## A table of crystals of space group P6_3/mmc with their band gaps

For 6 crystals of space group P6_3/mmc, the band gaps were calculated with WC, using FLEUR, and are collected in the table that follows. Before these calculations, the structures were relaxed with a different method, PBE+D3(BJ). The mean atomic mass in the table is not a result of the calculations. It follows directly from the chemical formula.

```
crystal  mean atomic mass (u)  band gap (eV)
TaSe2                   113.0          0.000
MoSe2                    84.6          0.690
TaS2                     81.7          0.000
InS                      73.4          0.670
MoS2                     53.4          0.718
NbS2                     52.3          0.000
```

No consistent connection between the mean atomic mass and the band gap can be discerned in these data.